The table lists the lattice parameter c, volume per atom and density of 6 crystals of space group P4mm that contain nitrogen, calculated with PBEsol in CP2K 2026.2.

```
crystal      c (Å)  volume per atom (Å³)  density (g/cm³)
Zn2Ni3Pd3N2   7.78                 12.06            9.006
TiRu2MoN2     7.91                 11.73            8.823
Cd2Ni3Pd3N2   7.94                 12.77            9.729
HfRu2MoN2     8.25                 12.40           11.258
ScAl2GaN4     8.39                  9.51            4.903
ZrRu2MoN2     8.42                 12.56            9.196
```

At the upper end of the range of volume per atom lies Cd2Ni3Pd3N2 with 12.77 Å³. At the lower end lies ScAl2GaN4 with 9.51 Å³. In general, a higher density goes with a larger volume per atom in this table, although the relation does not hold for every pair. An exception to this tendency is HfRu2MoN2: its density is higher than that of Cd2Ni3Pd3N2 (11.258 g/cm³ against 9.729 g/cm³), yet its volume per atom is smaller (12.40 Å³ against 12.77 Å³). Density is obtained as the mean atomic mass divided by the volume per atom. With the mass in u and the volume in Å³, the quotient is multiplied by 1.6605 to give g/cm³. When one element is exchanged for the next heavier member of its group, as in TiRu2MoN2 11.73 Å³, ZrRu2MoN2 12.56 Å³, HfRu2MoN2 12.40 Å³, the volume per atom increases at some steps and decreases at others.